This table covers 11 crystals of space group Imm2. Their maximum zone-centre phonon frequency without LO shift and volume per atom come from PBE calculations run in VASP 6.6.1.

```
crystal	max. phonon at Γ, no LO shift (cm⁻¹)	volume per atom (Å³)
Al2Ga2InSb5	307.0	31.3
AlGa2In2Sb5	289.3	32.5
ZnCdHgTe3	163.9	34.1
TiMoN2	611.3	9.9
Al2GaIn2Sb5	297.9	32.5
Ga2SbAs2P	292.7	26.4
VWN2	633.8	9.5
Si3Ge2Sn	438.4	24.0
BaCaZr2O6	752.2	14.3
NaLiC2	1871.7	15.5
Cd3Se2S	253.2	28.5
```

Crystals with a higher maximum zone-centre phonon frequency without LO shift mostly have a smaller volume per atom. The tendency fails for Al2GaIn2Sb5 and Cd3Se2S. Although Al2GaIn2Sb5 has the higher maximum zone-centre phonon frequency without LO shift, 297.9 cm⁻¹ against 253.2 cm⁻¹, its volume per atom of 32.5 Å³ is larger than the 28.5 Å³ of Cd3Se2S. Averaged over the 3 crystals that contain indium, the volume per atom is 32.1 Å³, against 20.3 Å³ for the rest. PBE typically overestimates volumes slightly. The densities are therefore slightly too low.